I used Quantum ESPRESSO 7.5 with PBE to calculate the electron affinity, ionisation energy and minimum direct gap of 8 films with (001) faces, and the table lists the results.

| crystal | crystal structure | film | electron affinity (eV) | ionisation energy (eV) | minimum direct gap (eV) |
|---|---|---|---|---|---|
| ZrHfO4(001) | P2_1/c | 8.1 Å | 2.974 | 6.31 | 3.34 |
| ZrO2(001) | – | 14 Å, O at the surface | 2.812 | 5.92 | 3.24 |
| GaBiO3(001) | C2/m | 6.9 Å | 3.079 | 5.32 | 2.43 |
| Si(001) | diamond | 13.7 Å, H-capped | 3.906 | 4.94 | 1.03 |
| CaSe(001) | rock salt | 14.9 Å | 2.613 | 4.80 | 2.18 |
| NaLuO2(001) | I4_1/amd | 5.0 Å | 1.750 | 4.57 | 2.82 |
| Ba2SnO4(001) | I4/mmm | 13.4 Å | 1.417 | 3.68 | 2.35 |
| Sc2AlN3(001) | Immm | 18.5 Å | 2.658 | 3.38 | 0.77 |

At 6.31 eV, the ionisation energy of ZrHfO4(001) is the highest in the set. The lowest ionisation energy belongs to Sc2AlN3(001), with 3.38 eV. Where one crystal has a larger minimum direct gap than another, its ionisation energy is in most cases higher too. Compared with Si(001), NaLuO2(001) has a larger minimum direct gap, 2.82 eV against 1.03 eV. Its ionisation energy, however, is lower: 4.57 eV for NaLuO2(001) and 4.94 eV for Si(001).